Transverse speed of sound and maximum zone-centre phonon frequency without LO shift across a set of crystals that contain carbon

This update covers 19 crystals that contain carbon, with the transverse speed of sound and maximum zone-centre phonon frequency without LO shift of each calculated with PET-OMat-S in UPET.

| crystal | structure | transverse speed of sound (km/s) | max. phonon at Γ, no LO shift (cm⁻¹) |
|---|---|---|---|
| GeSn6C | Cm | 1.760 | 510 |
| NbSi3Ge3C | R3m | 2.016 | 734 |
| HfMoSiC | R3m | 2.101 | 626 |
| HfTiC | R3m | 2.675 | 607 |
| CoCuBC | Amm2 | 2.870 | 987 |
| TaNbC | P3m1 | 2.998 | 630 |
| HfTaAlC | P-3m1 | 3.124 | 640 |
| TaWSi2C4 | P3m1 | 3.186 | 762 |
| TiTa2CN2 | P-3m1 | 3.307 | 631 |
| HfSi2C3 | P3m1 | 3.503 | 840 |
| Ta5VC3N3 | Imm2 | 3.588 | 757 |
| ZrHf2CN2 | I4mm | 3.726 | 568 |
| TiTa5C6 | P-3m1 | 3.751 | 668 |
| ZrTa5C6 | P-3m1 | 3.774 | 668 |
| ErNbC2 | R-3m | 4.009 | 646 |
| Ti3Ta2NbC6 | C2/m | 4.560 | 698 |
| TiTaV2C4 | C2/m | 4.712 | 707 |
| Ti4AlGeC2 | P-6m2 | 4.787 | 639 |
| Ti2NbC2N | I4mm | 5.272 | 643 |

Knowing the maximum zone-centre phonon frequency without LO shift of a crystal in this table tells us little about its transverse speed of sound. For the 7 crystals that contain titanium, the transverse speed of sound comes to 4.152 km/s on average, against 3.055 km/s for the remaining ones.